**Calculated gap between filled and empty levels and maximum atomic spin moment for point defects in crystals that contain strontium**

What follows is a table of 12 point defects in crystals that contain strontium. For each, the gap between filled and empty levels and maximum atomic spin moment come from calculations with PBEsol, carried out in CP2K. The atomic positions and cell shapes come from an earlier relaxation with r2SCAN, a different method from the one used for the values themselves.

```
crystal      crystal structure                      defect  gap between filled and empty levels (eV)  max. spin moment of an atom (μB)
SrF2                  fluorite  Ag-doped, cell of 24 atoms                                      1.05                              0.65
SrO2                      Cmcm   Y-doped, cell of 36 atoms                                      0.90                              0.52
BaSrO2                   P-6m2   N-doped, cell of 36 atoms                                      0.48                              0.85
Ba2SrTi3O9                Amm2  Fe-doped, cell of 30 atoms                                      0.42                              3.20
Sr3GeO5                  P-43m  Bi-doped, cell of 36 atoms                                      0.35                              0.25
SrGa2Te2Se2               Cccm  Sb-doped, cell of 28 atoms                                      0.25                              0.71
Sr2ZnN2                 I4/mmm  Bi-doped, cell of 25 atoms                                      0.04                              0.49
SrCaOsH6                 F-43m  Re-doped, cell of 36 atoms                                      0.00                              1.03
SrBi2O6                  P-31m  Ge-doped, cell of 27 atoms                                      0.00                              0.16
Sr2MnO4                 I4/mmm  Fe-doped, cell of 28 atoms                                      0.00                              3.18
SrWO4                   I4_1/a   V-doped, cell of 24 atoms                                      0.00                              0.25
SrHfO3                    Cmcm                     8.33% N                                      0.00                              0.84
```

N-doped BaSrO2 and SrHfO3 with 8.33% N are a near match in maximum atomic spin moment (0.85 μB and 0.84 μB) but not in gap between filled and empty levels, which is 0.48 eV for N-doped BaSrO2 and 0.00 eV for SrHfO3 with 8.33% N. In this table, the maximum atomic spin moment and the gap between filled and empty levels show no clear relation to each other.